**Maximum atomic spin moments of crystals that contain iron**

The table covers 13 crystals that contain iron. Its columns give the maximum atomic spin moments, as calculated with HSE06 in the unnamed plane-wave code. All structures were first relaxed with PBEsol. The values were then calculated on these structures. The mean atomic mass comes from the formula alone, not from the calculations.

| crystal | mean atomic mass (u) | max. spin moment of an atom (μB) |
|---|---|---|
| AlFe7 (I4/mmm) | 52 | 2.871 |
| FeBi2 (I4/mcm) | 158 | 3.074 |
| Fe4N (Pm-3m) | 47 | 3.153 |
| ZnFeCo2 (Heusler) | 60 | 3.155 |
| Cr2FeO4 (spinel) | 32 | 3.340 |
| Mg2CdFeO4 (P4/mmm) | 35 | 3.439 |
| Ca2FePbO6 (I4/m) | 44 | 3.444 |
| FeO (rock salt) | 36 | 3.597 |
| Cs2CrFeCl6 (C2/m) | 59 | 3.608 |
| LaFe2PbO6 (R32) | 55 | 3.729 |
| MnAlFeAu (F-43m) | 84 | 3.814 |
| MnFe2O4 (F-43m) | 33 | 4.008 |
| TaFePb2O6 (P4/mmm) | 75 | 4.039 |

TaFePb2O6 has the largest maximum atomic spin moment in the table (4.039 μB). The smallest belongs to AlFe7 (2.871 μB). The mean atomic mass does not follow the maximum atomic spin moment in any clear way here. Averaged over the 7 crystals that contain oxygen, the maximum atomic spin moment is 3.657 μB. Averaged over the others, it is 3.279 μB. Whether all of these crystals can be made is not shown by such calculations. Some of them exist only on paper.